All 10 niobium vacancies in the table were calculated in GPAW 26.7.0 with PBE, and the density of states near the Fermi level and defect formation energy given are the resulting values.

| crystal | crystal structure | defect | DOS within 0.4 eV of the Fermi level (states/eV per atom) | defect formation energy (eV) |
|---|---|---|---|---|
| Zr3NbC4 | R-3m | Nb vacancy, cell of 31 atoms | 0.283 | 7.4 |
| HfNb2VC4 | R3m | Nb vacancy (site 1 of 2), cell of 31 atoms | 0.343 | 5.1 |
| TiTaNb2C4 | P2/m | Nb vacancy (site 1 of 2), cell of 31 atoms | 0.283 | 5.0 |
| Nb2AlC | P6_3/mmc | Nb vacancy, cell of 31 atoms | 0.403 | 4.0 |
| HfNbCN | P4/mmm | Nb vacancy, cell of 31 atoms | 0.338 | 3.6 |
| TaNbAl6 | P4/mmm | Nb vacancy, cell of 31 atoms | 0.254 | 2.5 |
| Nb5Si3 | P6_3/mcm | Nb vacancy (8-fold site), cell of 31 atoms | 0.753 | 2.3 |
| NbH2 | fluorite | Nb vacancy, cell of 23 atoms | 0.394 | 1.7 |
| NbGe3 | Pm-3n | Nb vacancy, cell of 31 atoms | 0.852 | 0.6 |
| Hf5Nb3N8 | P2/m | Nb vacancy (site 1 of 2), cell of 31 atoms | 0.269 | 0.6 |

Set against each other, the defect formation energy and the density of states near the Fermi level of these crystals show no clear connection. The density of states near the Fermi level is highest for the Nb vacancy in NbGe3 and lowest for the Nb vacancy in TaNbAl6, at 0.852 states/eV per atom and 0.254 states/eV per atom respectively.